**Table of calculated density and density of states near the Fermi level: crystals of two elements**

Below are 16 crystals of two elements, each with its density and density of states near the Fermi level as calculated with LDA in CP2K.

| crystal | structure | density (g/cm³) | DOS within 0.2 eV of the Fermi level (states/eV per atom) |
|---|---|---|---|
| Cu2O | antifluorite | 7.49 | 1.32 |
| Ni4N | P-43m | 8.30 | 0.87 |
| CrB | Pnma | 6.55 | 0.80 |
| CrP | NiAs type | 5.93 | 0.59 |
| CuS | rock salt | 5.85 | 0.48 |
| Pb2C | Imma | 10.41 | 0.41 |
| CuSn4 | Ccce | 7.86 | 0.40 |
| Al2Ni | C2/m | 4.91 | 0.39 |
| AgS | C2/c | 6.40 | 0.38 |
| Ni3S2 | R32 | 6.43 | 0.36 |
| Ge2C | Imma | 5.95 | 0.35 |
| Sn3P2 | Pn-3m | 5.16 | 0.35 |
| YAl | CsCl type | 4.39 | 0.34 |
| As2Te | P4/nmm | 6.32 | 0.29 |
| Si2Sn | P-3m1 | 4.15 | 0.23 |
| SiC | Ama2 | 3.09 | 0.17 |

Of all entries, Cu2O reaches the highest density of states near the Fermi level (1.32 states/eV per atom), while SiC shows the lowest (0.17 states/eV per atom). Ranking the crystals by density of states near the Fermi level and by density gives broadly similar orders, with a higher density of states near the Fermi level usually meaning a higher density. CuS departs from this tendency: its density of states near the Fermi level is higher than that of Ni3S2 (0.48 states/eV per atom against 0.36 states/eV per atom), yet its density is lower (5.85 g/cm³ against 6.43 g/cm³). A further exception is Al2Ni. Compared with As2Te, it shows a higher density of states near the Fermi level (0.39 states/eV per atom versus 0.29 states/eV per atom) but a density that is lower (4.91 g/cm³ versus 6.32 g/cm³). For the 3 crystals that contain copper, the mean density of states near the Fermi level comes to 0.73 states/eV per atom. The remaining crystals average 0.43 states/eV per atom.